We calculated the gap between filled and empty levels and maximum atomic spin moment of 10 point defects in crystals that contain oxygen with vdW-DF-cx, using SIESTA 5.4.2, and the results are collected in the table. The structures used here were not relaxed with the same method. They had been relaxed earlier with HSE06.

| crystal | crystal structure | defect | gap between filled and empty levels (eV) | max. spin moment of an atom (μB) |
|---|---|---|---|---|
| ZrO2 | P4_2/nmc | Au-doped, cell of 48 atoms | 0.4 | 0.3 |
| Li2O | Pnma | As-doped, cell of 48 atoms | 0.4 | 0.5 |
| CaV2O5 | Pmmn | S-doped, cell of 32 atoms | 0.1 | 1.0 |
| LuVO4 | I4_1/amd | 4.17% P | 0.3 | 0.7 |
| TiO2 | I4_1/amd | Y-doped, cell of 54 atoms | 0.1 | 0.2 |
| GeO2 | P4_12_12 | P-doped, cell of 24 atoms | 1.1 | 0.8 |
| HfO2 | P4_2/nmc | 6.25% V | 0.1 | 0.9 |
| YGaO3 | Pnma | P-doped, cell of 40 atoms | 0.7 | 0.5 |
| Si3Bi2O9 | P6_3/m | Ti-doped, cell of 28 atoms | 0.5 | 0.9 |
| Ti3Pb2O8 | C2/m | Ga-doped, cell of 26 atoms | 0.1 | 0.5 |

We see no systematic link between the gap between filled and empty levels and the maximum atomic spin moment among these crystals. The largest maximum atomic spin moment in the table belongs to S-doped CaV2O5, at 1.0 μB, and the smallest to Y-doped TiO2, at 0.2 μB.